This table records the calculated minimum direct gap, basal-plane lattice thermal conductivity at 300 K and lattice parameter c for 7 crystals of space group R-3m. All calculations were done with rev-vdW-DF2 in VASP.

```
crystal,minimum direct gap (eV),basal-plane lattice thermal conductivity at 300 K (W/(m K)),c (Å)
CdBr2,2.732,2.1,18.8506
MgTe,1.997,7.4,21.2356
InS,0.588,12.6,24.3810
BeTe,2.685,24.7,20.6705
GaS,1.379,27.8,23.2056
AlS,2.502,37.7,23.6222
BS,3.183,199.2,20.2414
```

BS gave the highest basal-plane lattice thermal conductivity at 300 K of all the crystals listed (199.2 W/(m K)), and CdBr2 gave the lowest basal-plane lattice thermal conductivity at 300 K (2.1 W/(m K)). Comparing the basal-plane lattice thermal conductivity at 300 K with the minimum direct gap gave no clear pattern for the crystals in the table. Averaged over the 4 crystals that contain sulfur, the basal-plane lattice thermal conductivity at 300 K was 69.3 W/(m K). For the other crystals, the mean was 11.4 W/(m K).